Listed below are the mean nearest-neighbour distances of 21 crystals that contain carbon. The numbers come from calculations with PET-OMat-S as the method and UPET as the code. The column of mean atomic mass comes from the formula, not from the calculations.

```
crystal	structure	mean nearest-neighbour distance (Å)	mean atomic mass (u)
Ir4C	Pm-3m	2.205	156.18
Ba3C	P6_3/mcm	2.821	106.00
HfAlWC	P-6m2	2.355	100.33
GeSn3C2	Pm	2.283	75.46
HfCrWC3	P3m1	2.152	75.06
Ge6SnC	P3m1	2.328	70.81
Zr5HfC2N4	Pm	2.297	59.55
WSiC2	P6_3mc	1.936	58.99
TaNb4VC2N4	Cm	2.214	56.96
Ni5PdC2	C2	1.902	52.99
Hf2Al4C5	R-3m	2.087	47.72
Ti2Si3Sn2C3	P3m1	2.111	45.34
Fe6RuOsC8	R3	1.925	45.15
ScNbC2	R-3m	2.263	40.47
Si8GeSnC2	Cm	2.137	36.67
VSi4SnC4	P3m1	1.963	33.00
Si9SnC2	Cm	2.098	32.96
V3CN2	Immm	2.032	32.14
Ti4CN3	R-3m	2.130	30.69
Si3C	P-4m2	2.070	24.07
CO2	P6_3/mmc	1.372	14.67
```

The mean atomic mass and the mean nearest-neighbour distance move mostly in the same direction: a higher mean atomic mass usually goes with a larger mean nearest-neighbour distance. The tendency does not hold for Ni5PdC2 compared with Ti4CN3. With 52.99 u its mean atomic mass is higher than the 30.69 u of Ti4CN3, while its mean nearest-neighbour distance of 1.902 Å is smaller than 2.130 Å. The largest mean nearest-neighbour distance in this set belongs to Ba3C (2.821 Å) and the smallest to CO2 (1.372 Å).